## Calculated density of states near the Fermi level and mean nearest-neighbour distance for crystals that contain molybdenum

We calculate the density of states near the Fermi level and mean nearest-neighbour distance of 14 crystals that contain molybdenum with r2SCAN, using GPAW, and collect the results below.

```
crystal            DOS within 0.2 eV of the Fermi level (states/eV per atom)  mean nearest-neighbour distance (Å)
NbWMo (P3m1)                                                            0.47                               2.7648
Mo3Sb2 (R-3m)                                                           0.66                               2.7565
TaW3Mo2 (Cm)                                                            0.38                               2.7436
TiTaMo4 (P2/m)                                                          0.78                               2.7073
Ru5Mo (Cm)                                                              0.84                               2.6517
WMo (R3)                                                                0.43                               2.5954
MoSi2 (I4/mmm)                                                          0.07                               2.5889
Ti3MoSi3Ge (Pmm2)                                                       0.50                               2.5634
Cu5Mo (Cm)                                                              0.56                               2.5180
MoSnS4 (Cmmm)                                                           0.49                               2.4252
Mo2AlN (P6_3/mmc)                                                       0.67                               2.3152
Mo3Ge2PbC2 (Cmm2)                                                       0.64                               2.2077
Nb3MoN4 (P-6m2)                                                         0.27                               2.1887
Cr2Mo2C3 (C2/m)                                                         0.65                               1.9901
```

In this set the mean nearest-neighbour distance does not follow the density of states near the Fermi level in any clear way. The mean nearest-neighbour distance ranges from 1.9901 Å for Cr2Mo2C3 up to 2.7648 Å for NbWMo.